# Films with (110) faces: net spin moment per atom, density of states near the Fermi level and work function

Below are the net spin moment per atom, density of states near the Fermi level and work function of 15 films with (110) faces. They were calculated with SIESTA, using WC. All structures used here had been relaxed beforehand with PBEsol.

| crystal | crystal structure | film | net moment per atom (μB) | DOS within 0.2 eV of the Fermi level (states/eV per atom) | work function (eV) |
|---|---|---|---|---|---|
| NiPt(110) | P4/mmm | 9.5 Å | 0.555 | 1.560 | 5.29 |
| Mn2Fe2Co(110) | C2/m | 11.1 Å | 1.812 | 1.336 | 4.09 |
| CoNiPd2(110) | Pmm2 | 4.3 Å | 0.817 | 1.235 | 5.02 |
| Fe2Ni3Pt(110) | P4/mmm | 3.6 Å | 1.419 | 1.094 | 4.62 |
| Fe3Si(110) | Fm-3m | 3.9 Å | 1.687 | 1.088 | 4.62 |
| V2FeRu(110) | P4/mmm | 8.3 Å | 0.120 | 1.076 | 4.45 |
| AlCoCu(110) | I4mm | 6.0 Å | 0.298 | 1.040 | 4.68 |
| AlFeCo2(110) | Heusler | 4.0 Å | 1.230 | 1.038 | 4.58 |
| FeNi2(110) | I4/mmm | 8.7 Å | 1.363 | 0.928 | 4.53 |
| Fe2CoNi(110) | P4/mmm | 6.1 Å | 2.032 | 0.905 | 4.77 |
| Fe2PdPt(110) | Pmmm | 8.7 Å | 1.695 | 0.876 | 4.83 |
| FePt(110) | P4/mmm | 9.5 Å | 1.697 | 0.841 | 4.81 |
| Fe2NiPt(110) | Pmmm | 8.5 Å | 1.694 | 0.840 | 5.01 |
| VAlCo2(110) | Heusler | 8.0 Å | 0.033 | 0.827 | 4.60 |
| MnNi(110) | CsCl type | 12.2 Å | 2.176 | 0.607 | 4.50 |

No clear relation between work function and density of states near the Fermi level was seen in this table. Averaged over the 5 crystals that contain platinum, the work function was 4.91 eV. For the remaining crystals the mean was 4.58 eV.